**Calculated band gap and volume per atom of crystals of space group C2**

In this experiment the band gap and volume per atom of 12 crystals of space group C2 were computed with LAK, and VASP 6.6.1 was used for all runs. The table collects the results.

```
crystal      band gap (eV)  volume per atom (Å³)
In5As3N2               0.0                23.470
Mg10GaTl               0.0                22.014
K2GePbO4               3.3                17.909
Hf3WSi2                0.0                17.688
K2GeSnO4               3.0                17.365
Nb3WSi2                0.0                16.372
Ta3WSi2                0.0                15.997
TiSi2O6                4.8                14.203
YAl2Ga2InN6            2.1                12.976
B3BiO6                 4.3                11.422
B3SbO6                 4.5                11.123
B3AsO6                 5.2                10.750
```

Crystals with a larger band gap tend to have a smaller volume per atom. The tendency does not hold for K2GePbO4 compared with Ta3WSi2. With 3.3 eV its band gap is larger than the 0.0 eV of Ta3WSi2, while its volume per atom of 17.909 Å³ is larger than 15.997 Å³. Moving one element down its group gives the series B3AsO6 10.750 Å³, B3SbO6 11.123 Å³, B3BiO6 11.422 Å³, and the volume per atom rises throughout.